Calculated surface energy and band gap for films with (11-20) faces

This entry covers 9 films with (11-20) faces. Their surface energy and band gap come from PBE calculations run in VASP.

| crystal | crystal structure | film | surface energy (J/m²) | band gap (eV) |
|---|---|---|---|---|
| MoSiC2(11-20) | R3m | 7.8 Å | 1.817 | 0.00 |
| ZrMoN2(11-20) | P-6m2 | 4.5 Å | 1.520 | 0.00 |
| NiAg(11-20) | WC type | 5.5 Å | 1.097 | 0.00 |
| NiAs(11-20) | NiAs type | 5.5 Å | 0.998 | 0.00 |
| Ga5As4P(11-20) | R3m | 6.0 Å | 0.621 | 0.37 |
| SnPbSe2(11-20) | R-3m | 6.5 Å | 0.459 | 0.00 |
| KCaCO3F(11-20) | P-6m2 | 12.9 Å | 0.417 | 3.94 |
| Ga2In3Sb2As3(11-20) | R3m | 6.6 Å | 0.416 | 0.42 |
| AlGaAsN(11-20) | R3m | 3.5 Å | 0.107 | 2.15 |

In general, where the band gap is larger, the surface energy is lower, with some exceptions. Ga5As4P(11-20) and SnPbSe2(11-20) go against this: Ga5As4P(11-20) has a band gap of 0.37 eV and SnPbSe2(11-20) one of 0.00 eV, but the surface energy is 0.621 J/m² for Ga5As4P(11-20) and 0.459 J/m² for SnPbSe2(11-20), so that of Ga5As4P(11-20) is higher. Averaged over the 3 crystals that contain gallium, the surface energy is 0.381 J/m². For the rest it is 1.051 J/m².